The table lists the density, volume per atom, formation energy and maximum atomic spin moment of 14 crystals that contain nickel, calculated with PBEsol in GPAW.

```
crystal,structure,density (g/cm³),volume per atom (Å³),formation energy (eV/atom),max. spin moment of an atom (μB)
MgNiO2,R-3m,5.2,9.118,-1.67,1.56
TiNiO3,R-3,5.2,9.826,-2.11,1.52
Fe2Ni2O,Cmmm,7.7,10.579,-0.25,2.90
Fe2Co5Ni,P4/mmm,9.0,10.686,0.03,2.38
TiFe2Co2Ni7,P-4m2,8.8,10.870,-0.17,2.78
Co2Ni,I4/mcm,8.8,11.085,0.25,1.79
Fe3Co4Ni4Pt,Pmm2,10.4,11.104,-0.07,2.74
Li4NiF7,F-43m,2.6,11.848,-2.41,0.82
Al3CoNiIr,P4mm,8.8,12.238,-0.72,0.47
CoNiPtRu,Pmmm,13.8,12.407,0.10,1.35
Co2Ni2PdPt3,P4mm,14.9,12.880,-0.04,1.91
MnInNi2,Heusler,9.0,13.203,-0.08,3.35
Co2NiRuGe4,Pm,8.9,13.317,-0.30,0.53
Hf2VNi,P4/mmm,11.9,16.287,-0.16,0.25
```

For most crystals, the higher the density, the higher the formation energy. Compare Hf2VNi and Co2Ni. With 11.9 g/cm³, the density of Hf2VNi is higher than the 8.8 g/cm³ of Co2Ni, yet its formation energy, -0.16 eV/atom, is lower than 0.25 eV/atom. The highest density belongs to Co2Ni2PdPt3 with 14.9 g/cm³, the lowest density to Li4NiF7 with 2.6 g/cm³.